## Results for crystals that contain gold: Fermi velocity, density of states near the Fermi level and volume per atom

We look at 9 crystals that contain gold in this table. The Fermi velocity, density of states near the Fermi level and volume per atom were calculated with r2SCAN-L, using VASP 6.6.1.

| crystal | mean Fermi velocity (×10⁵ m/s) | DOS within 0.2 eV of the Fermi level (states/eV per atom) | volume per atom (Å³) |
|---|---|---|---|
| AuRh3 (Cmmm) | 3.01 | 1.74 | 15.0 |
| MnCoAuGe (F-43m) | 3.55 | 0.61 | 15.1 |
| AuPd3 (Cmmm) | 2.59 | 1.50 | 16.0 |
| AuPt3 (Cmmm) | 3.75 | 1.22 | 16.2 |
| AlAu2 (I4/mmm) | 11.74 | 0.24 | 16.7 |
| AuSi (NiAs type) | 8.70 | 0.39 | 18.4 |
| MgScAu2 (Heusler) | 7.05 | 0.53 | 18.6 |
| AuSn (NiAs type) | 11.31 | 0.34 | 23.7 |
| AuPb (NiAs type) | 11.29 | 0.36 | 26.3 |

Crystals with a higher density of states near the Fermi level tend to have a smaller volume per atom. The tendency does not always hold. For MgScAu2 the density of states near the Fermi level is 0.53 states/eV per atom, for AlAu2 it is 0.24 states/eV per atom. The volume per atom of MgScAu2 is 18.6 Å³, which is larger than the 16.7 Å³ of AlAu2. AuPb has the largest volume per atom in the table, at 26.3 Å³. AuRh3 has the smallest volume per atom, at 15.0 Å³.